# Calculated minimum direct gaps for crystals that contain selenium

We calculated the minimum direct gaps of 10 crystals that contain selenium with HLE17. The calculations were run in VASP 6.6.1, and the results are collected in the table below. The crystal structures were relaxed beforehand with r2SCAN, a different method from the one used for the values here. Unlike the other columns, the mean atomic mass was not calculated but simply taken from the formula.

| crystal | structure | minimum direct gap (eV) | mean atomic mass (u) |
|---|---|---|---|
| GaInSe2 | R3m | 0.87 | 85.6 |
| Mg2GaCuSe4 | I-42m | 1.82 | 62.2 |
| ZnCdSe2 | P3m1 | 1.59 | 83.9 |
| InTlSe2 | R3m | 1.04 | 119.3 |
| LiGaSe2 | I-42d | 2.70 | 58.7 |
| CdAg2GeSe4 | I-42m | 0.66 | 89.6 |
| CdAg2SnSe4 | I-42m | 0.55 | 95.3 |
| MgCdSe2 | P-4m2 | 2.44 | 73.7 |
| Ag3PSe4 | Pmn2_1 | 1.20 | 83.8 |
| InCuSe2 | I-42d | 0.46 | 84.1 |

Broadly, the mean atomic mass moves against the minimum direct gap: a larger minimum direct gap mostly goes with a lower mean atomic mass. One exception is InTlSe2. Its minimum direct gap is larger than that of InCuSe2 (1.04 eV against 0.46 eV), yet its mean atomic mass is higher (119.3 u against 84.1 u). Of the crystals listed, LiGaSe2 has the largest minimum direct gap, at 2.70 eV, and InCuSe2 has the smallest minimum direct gap, at 0.46 eV.

It should be kept in mind that not every crystal listed here is known to be makeable. Some have so far been studied only in calculations.